**Net spin moment per atom and density of states near the Fermi level of films that contain cobalt**

Calculated values of net spin moment per atom and density of states near the Fermi level are given for 12 films that contain cobalt. All calculations were carried out in SIESTA at the PBE level. Prior to these calculations, all structures were relaxed with PBEsol.

| crystal | crystal structure | film | net moment per atom (μB) | DOS within 0.2 eV of the Fermi level (states/eV per atom) |
|---|---|---|---|---|
| AlFeCo2(110) | Heusler | 6.0 Å | 1.2 | 0.822 |
| FeCo(001) | Imma | 15.9 Å | 2.2 | 0.715 |
| CoNiCu(100) | I4mm | 6.2 Å | 0.8 | 1.088 |
| TiCo2Sn(110) | Heusler | 8.5 Å | 0.2 | 0.764 |
| FeCo2(0001) | P-3m1 | 12.1 Å | 1.9 | 1.203 |
| CoRh(10-11) | R-3m | 4.5 Å | 1.2 | 1.290 |
| Co3Cu2(001) | C2/m | 3.9 Å | 1.0 | 1.138 |
| FeCo2Ni2(100) | C2/m | 7.1 Å | 1.5 | 1.155 |
| FeCoNi(010) | Imm2 | 7.0 Å | 1.7 | 1.145 |
| AlCo(10-10) | R-3m | 5.4 Å | 0.4 | 0.874 |
| CoNiPd(110) | I4mm | 5.5 Å | 1.0 | 1.346 |
| Co3Pd2(110) | I4/mmm | 5.5 Å | 1.3 | 1.167 |

The highest density of states near the Fermi level in the table is found for CoNiPd(110) (1.346 states/eV per atom), the lowest for FeCo(001) (0.715 states/eV per atom). When the crystals are ordered by net spin moment per atom, the values of the density of states near the Fermi level show no clear trend. The 4 crystals that contain nickel have a mean density of states near the Fermi level of 1.183 states/eV per atom, the remaining ones a mean of 0.997 states/eV per atom.